This table lists 7 point defects in crystals that contain potassium together with their maximum gap near the Fermi level and change in volume per atom, each computed with PBEsol as implemented in SIESTA.

```
crystal,crystal structure,defect,max. gap near the Fermi level (eV),change in volume (%)
KLiTe,P4/nmm,"I-doped, −1% biaxial strain in the (001) plane, cell of 24 atoms",2.23,3.81
KBr,R-3m,"12.5% Ba, −2.4% biaxial strain in the (111) plane",4.12,4.56
KLaSiS4,P2_1/m,"Y-doped, cell of 28 atoms",2.39,-1.06
K2Ge2Pb2O7,P-3,"Cs-doped, cell of 39 atoms",2.83,1.27
KNbO3,R3m,14.3% W,1.41,-1.62
KBrO3,R3m,25% Ba,2.38,-4.84
K2S,antifluorite,"Bi-doped, cell of 24 atoms",1.21,5.27
```

The maximum gap near the Fermi level and the change in volume per atom do not appear to be related in any systematic way here. KBr with 12.5% Ba shows the largest maximum gap near the Fermi level of the set (4.12 eV). At the other end lies Bi-doped K2S, with 1.21 eV.